## Maximum atomic spin moments of crystals of space group P3m1

For 11 crystals of space group P3m1 I calculated the maximum atomic spin moments with r2SCAN, using VASP 6.6.1. The results are in the table. Unlike the other columns, the mean atomic mass came from the formula alone.

```
crystal      mean atomic mass (u)  max. spin moment of an atom (μB)
V3Pd3Pt2Ge2                 100.8                             2.350
Mn2Cd4Se3S3                  74.4                             4.462
CoCu2Ag                      73.5                             2.026
Co3NiCu8Ag4                  73.5                             2.071
CoNi3Cu8Ag4                  73.4                             2.017
Mn5HgSe2S4                   63.5                             4.494
MgCd2CoO4                    46.5                             2.639
Zn2CdCuO4                    46.3                             0.633
HfTi4CrN6                    42.2                             2.610
NbCrSi3C5                    28.9                             2.183
MgMnO2                       27.8                             4.460
```

Of all the crystals in the table, Mn5HgSe2S4 came out with the largest maximum atomic spin moment, 4.494 μB, while Zn2CdCuO4 came out with the smallest maximum atomic spin moment, 0.633 μB. In this table the mean atomic mass and the maximum atomic spin moment showed no clear relation.